# Computed gap between filled and empty levels and maximum atomic spin moment of selected chlorine vacancies in crystals that contain chlorine

In the table, calculated values of the gap between filled and empty levels and maximum atomic spin moment are given for 7 chlorine vacancies in crystals that contain chlorine. The calculations were performed with VASP at the r2SCAN level. Prior to these calculations, the structures were relaxed with PBEsol.

```
crystal     crystal structure                                      defect  gap between filled and empty levels (eV)  max. spin moment of an atom (μB)
Cs2NaAlCl6              Fm-3m                Cl vacancy, cell of 29 atoms                                      0.74                               0.2
Ca2AsCl                  P3m1                Cl vacancy, cell of 35 atoms                                      0.61                               0.0
Na5BrCl4                 R-3m  Cl vacancy (site 1 of 2), cell of 29 atoms                                      0.44                               0.0
BaCl2                    Pnma  Cl vacancy (3-fold site), cell of 23 atoms                                      0.75                               0.0
Li6MgCl8                Fm-3m  Cl vacancy (6-fold site), cell of 29 atoms                                      0.58                               0.0
Ba2CuClO2                R-3m                Cl vacancy, cell of 23 atoms                                      0.57                               0.0
LiCl                rock salt                Cl vacancy, cell of 31 atoms                                      1.26                               0.0
```

Among the crystals listed, the gap between filled and empty levels is largest for the Cl vacancy in LiCl, at 1.26 eV, and smallest for the Cl vacancy in Na5BrCl4, at 0.44 eV. Within this table, the maximum atomic spin moment shows no recognisable trend with the gap between filled and empty levels. A pair with closely matching gaps between filled and empty levels is formed by the Cl vacancy in Cs2NaAlCl6 (0.74 eV) and the Cl vacancy in BaCl2 (0.75 eV). Their maximum atomic spin moments are nevertheless clearly apart, at 0.2 μB and 0.0 μB.